Calculated band gap, Debye temperature and volume per atom of crystals that contain magnesium

Calculations with PBEsol in the unnamed plane-wave code were carried out for 18 crystals that contain magnesium. The resulting band gap, Debye temperature and volume per atom are summarized in the table. The column of mean atomic masses is given by the formula of each crystal rather than by the calculations.

| crystal | band gap (eV) | mean atomic mass (u) | elastic Debye temperature (K) | volume per atom (Å³) |
|---|---|---|---|---|
| MgScGe (P6_3/mmc) | 0.000 | 47.30 | 425.4 | 18.58 |
| MgGeBi2 (I-42d) | 0.000 | 128.72 | 140.2 | 34.05 |
| MgZr2P3Cl (P4/mmm) | 0.000 | 47.88 | 435.8 | 20.01 |
| MgBiSbO6 (P4_2nm) | 0.178 | 50.12 | 477.9 | 12.06 |
| MgHgTe2 (R3m) | 0.251 | 120.02 | 151.3 | 33.91 |
| MgZn3Cd2O6 (R3) | 0.619 | 45.10 | 328.7 | 13.10 |
| Mg2Zn5Te6S (R3m) | 0.717 | 83.80 | 209.9 | 28.03 |
| MgCr2Se4 (spinel) | 0.753 | 63.45 | 266.8 | 21.32 |
| Mg2GeSnAs3P (P1) | 0.802 | 61.96 | 276.7 | 25.34 |
| Mg2ZnHgTe2S2 (Fmm2) | 0.905 | 79.24 | 205.4 | 26.86 |
| Ca2Mg4Te5S (C2/m) | 1.058 | 70.62 | 282.0 | 26.03 |
| MgHfSe3 (R-3) | 1.141 | 87.94 | 249.4 | 23.41 |
| MgCdSe2 (P3m1) | 1.299 | 73.66 | 200.4 | 27.15 |
| Ca2LiMg2B3N6 (Fmmm) | 1.968 | 18.01 | 586.8 | 11.18 |
| Mg2AsN3 (Cmc2_1) | 2.610 | 27.59 | 622.5 | 12.03 |
| Mg3Zn2O5 (C2/m) | 2.728 | 28.37 | 689.0 | 9.49 |
| CaMgO4 (P2_1/c) | 3.515 | 21.40 | 543.6 | 11.03 |
| Ca3MgO4 (P4/mmm) | 3.749 | 26.07 | 700.8 | 12.66 |

Crystals with a higher Debye temperature tend to have a smaller volume per atom. The tendency does not hold for Ca3MgO4 and CaMgO4. With a Debye temperature of 700.8 K, Ca3MgO4 exceeds CaMgO4 (543.6 K), but its volume per atom, 12.66 Å³, is larger than that of CaMgO4, 11.03 Å³.

Likewise, the Debye temperature of MgZr2P3Cl is higher than that of MgZn3Cd2O6 (435.8 K compared with 328.7 K), whereas its volume per atom is larger (20.01 Å³ against 13.10 Å³). For the remaining crystals the mean Debye temperature is 311.7 K, whereas for the 5 crystals that contain oxygen it is 548.0 K. The highest Debye temperature in the table is found for Ca3MgO4 (700.8 K), and the lowest Debye temperature for MgGeBi2 (140.2 K).